Results for films that contain cadmium: ionisation energy and band gap

I computed the ionisation energy and band gap for 16 films that contain cadmium with PBE, using CP2K 2026.2, and collect the results in the following table. I took the crystal structures from earlier relaxations with PBEsol.

| crystal | crystal structure | film | ionisation energy (eV) | band gap (eV) |
|---|---|---|---|---|
| V2CdO6(010) | C2/m | 7.1 Å | 7.0 | 2.284 |
| RbYCdAs2(010) | Cmc2_1 | 7.5 Å | 3.4 | 0.459 |
| TaVCdO6(010) | Cm | 3.7 Å | 7.5 | 2.671 |
| Cd4HgSe4S(11-20) | R3m | 4.3 Å | 5.6 | 1.909 |
| Rb2CdCl4(100) | I4/mmm | 7.8 Å | 6.1 | 3.224 |
| Cd3Hg3TeSe2S3(10-10) | P31m | 6.4 Å | 5.7 | 1.524 |
| MnCd2S3(010) | Imm2 | 6.0 Å | 5.0 | 0.943 |
| ZnCdSeS(11-20) | P3m1 | 8.1 Å | 6.0 | 2.015 |
| ZnCdAsI(11-20) | R3m | 4.4 Å | 5.6 | 2.450 |
| MnCdTeSe(11-20) | R3m | 6.5 Å | 4.6 | 0.316 |
| Cd4Te2SeS(010) | Cm | 8.8 Å | 5.5 | 1.477 |
| K2ZnCdBi2(11-20) | P-6m2 | 7.2 Å | 3.7 | 0.224 |
| Mg3Cd2O5(010) | Immm | 4.4 Å | 5.1 | 1.673 |
| CdPbSeS(11-20) | R3m | 8.3 Å | 5.3 | 1.696 |
| CdAs2O6(11-20) | P-31m | 4.9 Å | 7.6 | 2.317 |
| HfCdO3(11-20) | R3c | 5.5 Å | 5.9 | 2.129 |

In most cases, the crystal with the higher ionisation energy also has the larger band gap. One counterexample is ZnCdSeS(11-20) compared with ZnCdAsI(11-20). Its ionisation energy is higher (6.0 eV versus 5.6 eV), while its band gap is smaller (2.015 eV versus 2.450 eV). Averaged over the 5 crystals that contain oxygen, the ionisation energy is 6.6 eV. The remaining crystals average 5.1 eV.